We look at 17 crystals that contain copper in this table. The densities of states near the Fermi level were calculated with r2SCAN, using the unnamed plane-wave code. The geometry of each crystal was relaxed earlier, using PBE. Unlike the other columns, the mean atomic mass depends only on the formula.

| crystal | mean atomic mass (u) | DOS within 0.2 eV of the Fermi level (states/eV per atom) |
|---|---|---|
| CoCuSi4 (R-3m) | 39 | 0.255 |
| CuO (P4_2/mmc) | 40 | 0.554 |
| FeCuSO (P3m1) | 42 | 0.493 |
| Al3Cu5 (P-6m2) | 50 | 0.239 |
| AlCu3 (Pmmn) | 54 | 0.310 |
| AlCu3 (Fm-3m) | 54 | 0.265 |
| Cu3Se2 (P-42_1m) | 70 | 0.858 |
| Ni3Cu3Sn2 (R-3m) | 76 | 0.415 |
| Al3Cu4AgPt2 (Cm) | 83 | 0.372 |
| Cu3Ag3Sn2 (R-3m) | 94 | 0.231 |
| CuAg5Sn2 (Pmm2) | 105 | 0.283 |
| In4CuAg (I422) | 105 | 0.395 |
| CuSn4 (Ccce) | 108 | 0.425 |
| Cu3AuSn4 (C2/m) | 108 | 0.317 |
| CuAu (P4/mmm) | 130 | 0.296 |
| CuAuSn4Bi4 (C2) | 157 | 0.490 |
| CuAu6 (R-3m) | 178 | 0.283 |

Cu3Se2 has the highest density of states near the Fermi level in the table, at 0.858 states/eV per atom. Cu3Ag3Sn2 has the lowest density of states near the Fermi level, at 0.231 states/eV per atom. The density of states near the Fermi level and the mean atomic mass do not follow each other in any clear way in this set. FeCuSO (0.493 states/eV per atom) and CuAuSn4Bi4 (0.490 states/eV per atom) are nearly level in the density of states near the Fermi level. In the mean atomic mass they are clearly apart, at 42 u and 157 u.